Here are the calculated mean nearest-neighbour distance, maximum zone-centre phonon frequency without LO shift, density and minimum optical phonon frequency for 15 crystals of space group I-4, obtained with PET-OMat-S in UPET 0.3.1.

```
crystal	mean nearest-neighbour distance (Å)	max. phonon at Γ, no LO shift (cm⁻¹)	density (g/cm³)	min. optical phonon at Γ (cm⁻¹)
LiZnPS4	2.1612	525	2.5	82.4
Al5SbP4	2.4143	416	2.8	116.4
Li2InBS4	2.1440	604	2.9	107.7
LiGeBO4	1.6029	893	3.5	222.7
MgSi2GeAs4	2.4600	367	3.9	61.1
TiZnCu2S4	2.3133	390	4.0	72.7
Al2GaBN4	1.7390	779	4.1	274.6
ZnAl2Se4	2.4356	360	4.2	79.6
CdCuGe2P4	2.3466	354	4.4	77.2
Si2GeSnN4	1.9410	924	4.9	-247.2
BaFeSnTe4	2.8159	197	5.2	-53.0
CdCuAgSnSe4	2.5173	209	5.5	34.7
CaLa4ZnSe8	2.8706	192	5.8	-26.4
BaCuSnTe4	2.8125	177	5.8	-42.1
Gd2WSiO8	1.8553	859	7.3	-43.6
```

There is a tendency for the density to be lower in crystals whose minimum optical phonon frequency is higher. Al2GaBN4 and LiZnPS4 go against this. The minimum optical phonon frequency of Al2GaBN4 is higher (274.6 cm⁻¹ against 82.4 cm⁻¹), but its density is higher (4.1 g/cm³ against 2.5 g/cm³). The 3 crystals that contain boron have a mean minimum optical phonon frequency of 201.7 cm⁻¹. For the others the mean is 9.3 cm⁻¹.

Read any negative phonon frequency in the table as imaginary. An imaginary frequency means the structure is not stable in this form.